### Calculated maximum atomic spin moments of crystals of space group R-3m

We calculated the maximum atomic spin moments of 14 crystals of space group R-3m. The method was LAK, and the program was VASP. Before these calculations, all structures had been relaxed with PBEsol. The mean atomic mass comes from the formula alone, not from the calculations.

| crystal | mean atomic mass (u) | max. spin moment of an atom (μB) |
|---|---|---|
| FeCu | 60 | 2.9 |
| Co2NiCu | 60 | 1.9 |
| MnFe3 | 56 | 3.1 |
| CoIr | 126 | 2.0 |
| CoNi | 59 | 1.9 |
| Co3Ru | 69 | 2.0 |
| Li4TaRh3O8 | 40 | 0.6 |
| Co3Sn2S2 | 68 | 1.1 |
| CoNi2Ru | 69 | 2.0 |
| CdNiO2 | 51 | 1.7 |
| Co2Cu3 | 62 | 2.0 |
| LiFe6Ge4 | 58 | 2.6 |
| Ni3Cu | 60 | 0.8 |
| Mn2NF | 36 | 3.4 |

The maximum atomic spin moment ranges from 0.6 μB for Li4TaRh3O8 to 3.4 μB for Mn2NF. We see no clear link between the maximum atomic spin moment and the mean atomic mass in these data. Of the crystals here, 3 contain iron. For them the mean maximum atomic spin moment is 2.9 μB, against 1.8 μB for the others.